# Calculated maximum lasting d-shell moment and maximum instantaneous d-shell moment of crystals that contain iron

Below are 14 crystals that contain iron with their maximum lasting d-shell moment and maximum instantaneous d-shell moment. We computed them with PBEsol+DMFT, using w2dynamics. Before the calculations, the structures were relaxed with PBEsol. The DMFT results are for the paramagnetic state at 600 K. Mean atomic masses come from the formulas, not from the calculations.

```
crystal              max. lasting moment of a d shell (μB)  max. instantaneous moment of a d shell (μB)  mean atomic mass (u)
Fe2S3 (R-3c)                                         0.181                                          1.6                    42
TaNb3Fe12 (Im-3m)                                    0.751                                          1.9                    71
FeGe2 (I4/mcm)                                       0.789                                          1.8                    67
FeSiPb (Ima2)                                        1.039                                          2.0                    97
Mn2FeNi (P2/m)                                       1.456                                          2.5                    56
FeCo3 (Cu3Au type)                                   1.768                                          2.4                    58
Fe2CoNi (I4/mmm)                                     1.851                                          2.4                    57
MnFe3 (Fm-3m)                                        1.900                                          2.7                    56
Mn3Zn12Fe (Im-3m)                                    2.204                                          2.7                    63
FeCu3Se2S2 (P-42m)                                   2.366                                          2.7                    59
Fe2Ni3Pd3 (Pm)                                       2.525                                          2.8                    76
FeNiPd2 (P2/m)                                       2.841                                          3.0                    82
Mn4Fe7RhSi4 (P-43m)                                  2.845                                          3.1                    52
FePd3 (Cu3Au type)                                   2.990                                          3.1                    94
```

The maximum instantaneous d-shell moment and the maximum lasting d-shell moment mostly go together: a larger maximum instantaneous d-shell moment usually means a larger maximum lasting d-shell moment. The trend fails for Mn2FeNi and Fe2CoNi. Mn2FeNi has the larger maximum instantaneous d-shell moment of the two, 2.5 μB against 2.4 μB. Still, its maximum lasting d-shell moment is smaller, at 1.456 μB against 1.851 μB. The 3 crystals that contain palladium have a mean maximum instantaneous d-shell moment of 3.0 μB. For the others, the mean is 2.3 μB.